For this report, the shear modulus and volume per atom of 12 crystals of three elements were calculated with SevenNet-0+D3(BJ) using SevenNet 0.13.0, and the results are collected in the following table.

\begin{tabular}{lrrr}
\hline
crystal & structure & shear modulus (GPa) & volume per atom (Å³) \\
\hline
HfTiCl8 & P-1 & 7.0 & 25.420 \\
CaHfBr6 & Pmma & 10.3 & 27.547 \\
CaWS4 & I4\_1/a & 10.9 & 23.279 \\
K2NiO2 & I4/mmm & 13.4 & 19.723 \\
Al2InSb3 & Imm2 & 14.5 & 31.034 \\
Cd2HgF6 & C2/c & 14.6 & 13.820 \\
ZrHfSe4 & P2/m & 19.1 & 24.196 \\
Ca2NCl & P-3m1 & 28.8 & 18.770 \\
Zr2SeO3 & Pmm2 & 29.7 & 17.459 \\
BaLiH3 & cubic perovskite & 31.6 & 12.302 \\
KTaO3 & Cmmm & 62.2 & 13.552 \\
AlInO3 & R3 & 75.5 & 10.618 \\
\hline
\end{tabular}

There is a tendency in the table for a higher shear modulus to go together with a smaller volume per atom, even if not every crystal fits it. An example that breaks the trend is Al2InSb3, whose shear modulus of 14.5 GPa is higher than the 7.0 GPa of HfTiCl8, but whose volume per atom of 31.034 Å³ is larger than the 25.420 Å³ of HfTiCl8. The crystals ZrHfSe4 and K2NiO2 break the pattern as well, since ZrHfSe4 combines the higher shear modulus of the two (19.1 GPa vs. 13.4 GPa) with a larger volume per atom (24.196 Å³ vs. 19.723 Å³). A mean shear modulus of 45.2 GPa is found for the 4 crystals that contain oxygen, against 17.1 GPa for all the others.